**Crystals that contain silver: formation energy and volume per atom**

Below are 13 crystals that contain silver. For each one, the table shows the formation energy and volume per atom that come out of our PET-OMat-S calculations in UPET.

| crystal | formation energy (eV/atom) | volume per atom (Å³) |
|---|---|---|
| Li4AgCl5 (Immm) | -1.67 | 18.3 |
| MgCuAgSiSe4 (I-4) | -0.51 | 24.1 |
| CdAg2SnTe3S (Cm) | -0.26 | 32.2 |
| In4AgAu (P4/mmm) | -0.15 | 25.2 |
| Ag2Te (P2_1/c) | -0.06 | 23.5 |
| Al3CuAg (P2/m) | -0.06 | 16.5 |
| Ag3Au (Cmmm) | -0.04 | 17.8 |
| Ag12SnSb3 (Fmm2) | 0.01 | 19.7 |
| AgAu2Pt3 (C2) | 0.02 | 16.6 |
| Zr3Cd2Ag3 (Pmm2) | 0.04 | 20.7 |
| InNi3AgBi (P-6m2) | 0.23 | 16.4 |
| AgW3 (Cu3Au type) | 0.53 | 16.2 |
| NiAg2PtRu4 (P4/mmm) | 0.62 | 14.8 |

Of all these crystals, NiAg2PtRu4 shows the smallest volume per atom at 14.8 Å³, while CdAg2SnTe3S reaches 32.2 Å³, the largest volume per atom here. The table shows a clear tendency. Crystals whose volume per atom is larger mostly have a formation energy that is lower. Zr3Cd2Ag3 breaks this: its volume per atom is 20.7 Å³ against 16.5 Å³ for Al3CuAg, so it has the larger volume per atom, yet its formation energy of 0.04 eV/atom is higher than the -0.06 eV/atom of Al3CuAg. Now look at In4AgAu and Li4AgCl5, which give another exception. The volume per atom of In4AgAu is larger (25.2 Å³ versus 18.3 Å³), but its formation energy comes out higher than that of Li4AgCl5 (-0.15 eV/atom versus -1.67 eV/atom).